**Computed longitudinal speed of sound, Young's modulus, Debye temperature and maximum zone-centre phonon frequency without LO shift for crystals that contain germanium**

In the following table, 20 crystals that contain germanium are compared by their longitudinal speed of sound, Young's modulus, Debye temperature and maximum zone-centre phonon frequency without LO shift, as calculated with PET-MAD-S 1.6 in UPET.

```
crystal	structure	longitudinal speed of sound (km/s)	Young's modulus (GPa)	elastic Debye temperature (K)	max. phonon at Γ, no LO shift (cm⁻¹)
CsRbGe2Cl6	Pm	2.393	11.7	128.8	315.27
GeSnPb2	Pmm2	2.967	44.3	155.9	200.11
GeBiTe2	P2/m	3.145	46.0	164.1	111.65
Ge4Pb7C3	R3m	3.269	62.2	192.7	468.34
GeSn	wurtzite	3.996	69.5	241.0	234.53
Ge5Pb	I-4m2	3.905	73.1	243.1	264.50
Si6Ge3Sn7	Pm	4.513	75.5	277.7	442.63
Si4GeSn3	P2	4.974	87.9	316.2	421.44
Zr2Ge2PI	P4mm	3.925	88.5	289.2	263.32
Ge3Se2S	P-3m1	4.492	89.7	311.8	211.17
TaSi4Ge4C	Cm	5.179	98.0	334.8	705.76
TiVGe2	Pmmm	5.358	129.8	364.1	357.01
Ti8Si7Ge	Fmmm	6.585	135.9	454.1	399.63
ZrPtGe	half-Heusler	4.586	140.8	282.6	203.43
MoGeO2	R-3m	5.436	157.6	427.9	548.68
Si2Ge3C7	Cm	7.156	173.8	586.4	1133.54
Ta2SiGe	Pmmm	4.834	199.2	333.5	365.56
SiGePb2O8	C2/m	6.193	213.4	475.3	765.18
WGe2	I4/mmm	5.415	326.7	448.7	264.77
Si4GeC5	I-4	10.584	398.9	995.7	830.27
```

- Among these crystals, Si4GeC5 shows the highest longitudinal speed of sound (10.584 km/s), while CsRbGe2Cl6 shows the lowest (2.393 km/s).
- A higher longitudinal speed of sound tends to go with a higher Debye temperature, although the relation is not strict.
- Against this tendency, the Debye temperature of Si6Ge3Sn7 is lower than that of Zr2Ge2PI, 277.7 K as opposed to 289.2 K, even though Si6Ge3Sn7 has the higher longitudinal speed of sound of the two (4.513 km/s as opposed to 3.925 km/s).
- Similarly, ZrPtGe has a higher longitudinal speed of sound than Ge3Se2S (4.586 km/s and 4.492 km/s, respectively), whereas its Debye temperature is lower, at 282.6 K against 311.8 K for Ge3Se2S.
- Separating the 8 crystals that contain silicon from the rest gives mean longitudinal speed of sound values of 6.252 km/s and 4.074 km/s respectively.